For 8 crystals of space group I-4m2, the degree of spin polarisation near the Fermi level, density of states near the Fermi level and maximum atomic spin moment were calculated with PBEsol in VASP. The results are given below. The crystal structures were relaxed with PBE before these calculations. Mean atomic masses are taken from the chemical formulas, not from the calculations.

```
crystal    degree of spin polarisation (%)  mean atomic mass (u)  DOS within 0.2 eV of the Fermi level (states/eV per atom)  max. spin moment of an atom (μB)
FeCoB2                               47.17                    34                                                       0.54                             1.591
LaFePtGe2                            39.66                   107                                                       0.95                             2.241
TiTaO4                               87.71                    49                                                       0.69                             0.639
ZrTaCoSi2                             2.43                    77                                                       0.71                             1.083
FeNiB2                               44.70                    34                                                       0.62                             1.085
HfCoNiSi2                             1.85                    70                                                       0.64                             0.462
FePdB2                               67.62                    46                                                       0.64                             0.881
TiVO4                                92.81                    27                                                       0.54                             0.958
```

As a rule, the degree of spin polarisation near the Fermi level falls as the mean atomic mass rises, although individual crystals deviate. The tendency does not hold for TiTaO4 and FeNiB2. Although TiTaO4 has a higher mean atomic mass (49 u against 34 u), its degree of spin polarisation near the Fermi level is higher (87.71 % against 44.70 %). Splitting the table, the 3 crystals that contain cobalt give a mean degree of spin polarisation near the Fermi level of 17.15 % and the others a mean of 66.50 %. Across the table, TiVO4 is at the top end of the degree of spin polarisation near the Fermi level range with 92.81 %, and HfCoNiSi2 is at the bottom end with 1.85 %. These calculations do not establish that every crystal listed can be made. Some are known only on paper.